Computed elastic constant C13, elastic constant C11, maximum zone-centre phonon frequency without LO shift and minimum optical phonon frequency across crystals of space group I4/mmm

The table below lists the elastic constant C13, elastic constant C11, maximum zone-centre phonon frequency without LO shift and minimum optical phonon frequency of 11 crystals of space group I4/mmm, all calculated with PET-OMat-S in UPET 0.3.1.

| crystal | C13 (GPa) | C11 (GPa) | max. phonon at Γ, no LO shift (cm⁻¹) | min. optical phonon at Γ (cm⁻¹) |
|---|---|---|---|---|
| LaMnPb2 | 35.59 | 85.78 | 163.63 | 41.8 |
| Ag5Pd3 | 104.02 | 164.60 | 182.29 | 72.3 |
| CoNi2Sn6 | 49.79 | 116.22 | 183.90 | 52.6 |
| Fe2Pd3 | 144.70 | 144.21 | 202.34 | 96.7 |
| HfAgGe | 62.64 | 180.29 | 202.38 | 69.0 |
| Cu2Ir | 174.87 | 287.90 | 236.83 | 129.4 |
| MnPt4 | 132.69 | 282.97 | 245.20 | 57.1 |
| CoNi3 | 152.76 | 269.36 | 275.30 | 207.6 |
| Ni2Mo3Si10 | 102.90 | 253.12 | 400.56 | 82.6 |
| Zr3CN2 | 111.26 | 427.50 | 541.14 | 171.4 |
| Ba3Pb2O7 | 54.34 | 167.08 | 546.96 | 44.0 |

Where the maximum zone-centre phonon frequency without LO shift is higher, the elastic constant C11 is mostly higher too. Ba3Pb2O7 and Cu2Ir go against this tendency. Ba3Pb2O7 has the higher maximum zone-centre phonon frequency without LO shift (546.96 cm⁻¹ against 236.83 cm⁻¹), yet its elastic constant C11 is lower than that of Cu2Ir: 167.08 GPa compared with 287.90 GPa. Zr3CN2 tops the list for elastic constant C11 with 427.50 GPa, while LaMnPb2 comes last with 85.78 GPa.